A table of crystals that contain potassium and their electronic permittivity and birefringence

VASP 6.6.1 was used to compute the electronic permittivity and birefringence of 16 crystals that contain potassium with PBEsol. The table collects the results.

| crystal | structure | electronic relative permittivity | birefringence, extraordinary less ordinary index |
|---|---|---|---|
| KBr | rock salt | 2.615 | 0.0000 |
| K2CdSiS4 | I-42m | 4.171 | -0.2212 |
| RbK2TaO8 | I-4 | 2.766 | 0.0072 |
| K2NaCl3 | P-3m1 | 2.457 | 0.0064 |
| KInS2 | R-3m | 5.618 | -0.3549 |
| KBr | P6_3/mmc | 2.224 | 0.0474 |
| K6SeS2 | I4/mmm | 3.233 | 0.0000 |
| KLi3Br4 | Pm-3m | 3.177 | 0.0000 |
| KO | P-62m | 2.622 | 0.0684 |
| Rb2KTaO8 | I-42m | 2.773 | 0.0003 |
| K3NaSe2O8 | P-3m1 | 2.568 | 0.0202 |
| CsKMg2F6 | Fm-3m | 2.300 | 0.0000 |
| KO | P6_3/mmc | 2.668 | 0.0566 |
| CsKNaAlH6 | F-43m | 3.667 | 0.0000 |
| K4SnO4 | P-43m | 3.055 | 0.0000 |
| KNaTeO3 | P3 | 3.118 | -0.0839 |

KInS2 has the highest electronic permittivity in the table, at 5.618. KBr (P6_3/mmc) has the lowest, at 2.224. The birefringence and the electronic permittivity tend to move in opposite directions. Where the birefringence is higher, the electronic permittivity is usually lower. Not every crystal fits. RbK2TaO8 has a higher birefringence than CsKMg2F6, 0.0072 against 0.0000. Yet its electronic permittivity is higher, 2.766 against 2.300. A further case involves KO (P6_3/mmc) and K2NaCl3. With a birefringence of 0.0566, KO (P6_3/mmc) is ahead of K2NaCl3, which has 0.0064. But the electronic permittivity of KO (P6_3/mmc) comes to 2.668, and that of K2NaCl3 to 2.457. So the electronic permittivity of KO (P6_3/mmc) is higher. On average, the electronic permittivity is 4.341 for the 3 crystals that contain sulfur, and 2.770 for the others.